# Maximum zone-centre phonon frequency without LO shift, formation energy and minimum optical phonon frequency for a set of crystals of space group P-6m2

The table lists maximum zone-centre phonon frequency without LO shift, formation energy and minimum optical phonon frequency for 12 crystals of space group P-6m2. All values were calculated with SevenNet-l3i5 in SevenNet 0.13.0.

```
crystal    max. phonon at Γ, no LO shift (cm⁻¹)  formation energy (eV/atom)  min. optical phonon at Γ (cm⁻¹)
BaNa4CS                                   270.6                       0.091                            32.59
Co5Pd                                     309.3                       0.015                            56.83
VWC2                                      600.3                      -0.034                           100.46
Cu6PtRh                                   235.6                      -0.061                            66.71
Cu3SeS2                                   347.8                      -0.175                           -33.04
MgTiInC                                   494.7                      -0.240                            31.76
TiNbAlC                                   545.2                      -0.682                            65.62
HfMo2N3                                   575.9                      -0.728                            47.13
La3ScGe3                                  226.6                      -0.772                            69.23
SrIr2PbO6                                 693.3                      -1.108                          -132.60
Na2LiBiO4                                 512.0                      -1.108                            69.42
ScGaIn2O6                                 610.8                      -2.097                            74.43
```

Knowing the minimum optical phonon frequency of a crystal here says little about its formation energy. The minimum optical phonon frequency ranges from -132.60 cm⁻¹ for SrIr2PbO6 to 100.46 cm⁻¹ for VWC2. Negative frequencies in the phonon table stand for imaginary frequencies. An imaginary frequency means the structure is not stable in this form.